# Formation energy and density of states near the Fermi level of crystals that contain zirconium

The calculations cover 9 crystals that contain zirconium. They were run with r2SCAN in GPAW 26.7.0. The table collects the resulting formation energy and density of states near the Fermi level. The mean atomic mass follows from the formula, not from the calculations.

```
crystal             mean atomic mass (u)  formation energy (eV/atom)  DOS within 0.2 eV of the Fermi level (states/eV per atom)
ZrTaW (Imma)                         152                       -0.07                                                        1.2
Zr3Bi (P6_3/mmc)                     121                       -0.24                                                        1.2
ZrHfSe4 (R-3m)                        98                       -1.19                                                        0.2
Zr2Rh (I4/mcm)                        95                       -0.61                                                        1.3
ZrHf3AsC3 (Pmmm)                      92                       -0.93                                                        0.2
Zr3As (P6_3/mmc)                      87                       -0.45                                                        1.0
Zr3W2N5 (P-6m2)                       71                       -1.13                                                        0.2
Zr2TaC3 (P-3m1)                       67                       -1.00                                                        0.2
Ba2ZrTaO6 (P4/mmm)                    64                       -3.35                                                        0.2
```

Of all crystals in the table, ZrTaW has the highest formation energy, at -0.07 eV/atom. The lowest formation energy belongs to Ba2ZrTaO6, at -3.35 eV/atom. Crystals with a higher density of states near the Fermi level mostly have a higher formation energy as well. This is a tendency, not a strict rule. One exception is Zr2Rh against ZrTaW. Zr2Rh has the higher density of states near the Fermi level (1.3 states/eV per atom against 1.2 states/eV per atom). Yet its formation energy is lower: -0.61 eV/atom against -0.07 eV/atom.